Calculations with PBEsol in VASP 6.6.1 supplied the density of states near the Fermi level and net spin moment per atom shown below for 8 crystals that contain oxygen. The column of mean atomic mass is fixed by the formula of each crystal and is not a computed result.

| crystal | structure | mean atomic mass (u) | DOS within 0.2 eV of the Fermi level (states/eV per atom) | net moment per atom (μB) |
|---|---|---|---|---|
| ScTiO3 | R-3c | 28.2 | 0.45 | 0.194 |
| Ca2TaFeO6 | P4/mmm | 41.3 | 0.29 | 0.268 |
| TiSbO3 | P4mm | 43.5 | 0.35 | 0.149 |
| BaHfFe2O6 | P4/mmm | 52.4 | 0.51 | 0.392 |
| BiVO4 | P-4m2 | 54.0 | 0.52 | 0.119 |
| Nd2Ti2SeO5 | P4/mmm | 54.3 | 3.26 | 0.737 |
| Ni2PbO3 | Cmmm | 62.1 | 0.64 | 0.103 |
| Nd2PdO4 | I4/mmm | 65.6 | 1.67 | 0.811 |

In this table the highest density of states near the Fermi level belongs to Nd2Ti2SeO5 (3.26 states/eV per atom) and the lowest to Ca2TaFeO6 (0.29 states/eV per atom). There is a general tendency for the mean atomic mass to be higher in crystals with a higher density of states near the Fermi level. One exception is ScTiO3: its density of states near the Fermi level of 0.45 states/eV per atom is higher than the 0.29 states/eV per atom of Ca2TaFeO6, but its mean atomic mass, 28.2 u, is lower than that of Ca2TaFeO6, 41.3 u.